The table below lists the distance to the site's neighbours and change in volume per atom of 16 tin-doped crystals, calculated with MACE-MPA-0+D3(BJ) in MACE 0.3.16.

| crystal | crystal structure | defect | mean distance to neighbours (Å) | change in volume (%) |
|---|---|---|---|---|
| KBiF6 | P4_2/mcm | Sn-doped, cell of 32 atoms | 2.0179 | −1.2 |
| GaAlN2 | P3m1 | Sn-doped, cell of 32 atoms | 2.0641 | 3.1 |
| In4SiGe3O14 | R-3m | Sn-doped, cell of 44 atoms | 2.0677 | 2.1 |
| AlGa3In2N6 | Cm | Sn-doped, cell of 24 atoms | 2.0805 | 0.0 |
| ZnO | wurtzite | Sn-doped, cell of 36 atoms | 2.2045 | 2.4 |
| YSc4N5 | C2/m | Sn-doped, cell of 30 atoms | 2.2719 | 0.0 |
| GaS | P6_3/mmc | Sn-doped, cell of 32 atoms | 2.5061 | 1.2 |
| Al2Ga2AsP3 | Fmm2 | Sn-doped, cell of 32 atoms | 2.5369 | 1.1 |
| Ga4As3P | P3m1 | Sn-doped, cell of 32 atoms | 2.5660 | 1.0 |
| Al7As5P2 | R3m | Sn-doped, cell of 56 atoms | 2.5959 | 0.3 |
| LiGa2CuSe4 | I-4 | Sn-doped, cell of 32 atoms | 2.6083 | 1.3 |
| GaAs | zinc blende | Sn-doped, cell of 32 atoms | 2.6160 | 1.1 |
| GaCuSe2 | I-42d | Sn-doped, cell of 32 atoms | 2.6172 | 1.5 |
| MoSe2 | P6_3/mmc | Sn-doped, cell of 24 atoms | 2.6755 | 2.5 |
| In2TeSe | P6_3mc | Sn-doped, cell of 32 atoms | 2.8067 | −0.7 |
| Bi5SbSe6 | P3m1 | Sn-doped, cell of 36 atoms | 2.9985 | −0.4 |

The change in volume per atom does not appear to follow the distance to the site's neighbours in any consistent way here. Of the crystals listed, Sn-doped Bi5SbSe6 has the largest distance to the site's neighbours (2.9985 Å) and Sn-doped KBiF6 the smallest (2.0179 Å).